# Table of Fermi velocity and net spin moment per atom for crystals that contain platinum

The table below gives the Fermi velocity and net spin moment per atom of 10 crystals that contain platinum, as calculated with AM05 in Quantum ESPRESSO. All structures used here were first relaxed with PBEsol.

\begin{tabular}{lrr}
\hline
crystal & mean Fermi velocity (×10⁵ m/s) & net moment per atom (μB) \\
\hline
FePt (P4/mmm) & 5.1 & 1.62 \\
FePtB2 (Amm2) & 3.1 & 0.28 \\
NiPt (P4/mmm) & 3.2 & 0.54 \\
CoNiPt2 (R3m) & 3.6 & 0.78 \\
FePd2Pt (Pmmm) & 3.2 & 0.98 \\
FeNiPt2 (P2/m) & 3.5 & 1.08 \\
FePt3 (Cu3Au type) & 3.0 & 1.06 \\
FeCo2Pt (Pmmm) & 2.8 & 1.53 \\
CoCuPt2 (R3m) & 4.2 & 0.56 \\
CoPt (P4/mmm) & 3.8 & 1.14 \\
\hline
\end{tabular}

Within this set of crystals, the net spin moment per atom shows no evident dependence on the Fermi velocity. Of the crystals in the table, FePt has the highest Fermi velocity, at 5.1 ×10⁵ m/s, and FeCo2Pt the lowest, at 2.8 ×10⁵ m/s.